Calculations with HSE06@PBE in GPAW gave electron affinity, ionisation energy and band gap for 8 films that contain arsenic. The table collects the results. Before these calculations, all structures were relaxed with r2SCAN.

```
crystal          crystal structure    film  electron affinity (eV)  ionisation energy (eV)  band gap (eV)
AlGa3As2P2(010)                 Cm   3.9 Å                    3.41                   5.946          2.533
AlInAsP(11-20)                P3m1   8.2 Å                    3.47                   5.849          2.377
AlAs(110)              zinc blende   8.1 Å                    3.90                   5.790          1.891
AlGaAsP(010)                    Cm   5.9 Å                    4.71                   5.788          1.078
AlInAs2(11-20)                 R3m   8.4 Å                    3.65                   5.513          1.860
AlGa2As3(010)                 Imm2  12.1 Å                    3.90                   5.465          1.562
AlIn2As3(010)                 Imm2   6.3 Å                    4.25                   5.346          1.100
Ga5As2P3(100)                   C2  13.1 Å                    3.53                   5.145          1.615
```

In most pairs of crystals, the one with the larger electron affinity has the smaller band gap. Compare AlAs(110) with Ga5As2P3(100). The electron affinity of AlAs(110) is larger: 3.90 eV against 3.53 eV. The band gap of AlAs(110) is larger: 1.891 eV against 1.615 eV. At 2.533 eV, AlGa3As2P2(010) has the largest band gap in the table. At the other end stands AlGaAsP(010), with 1.078 eV.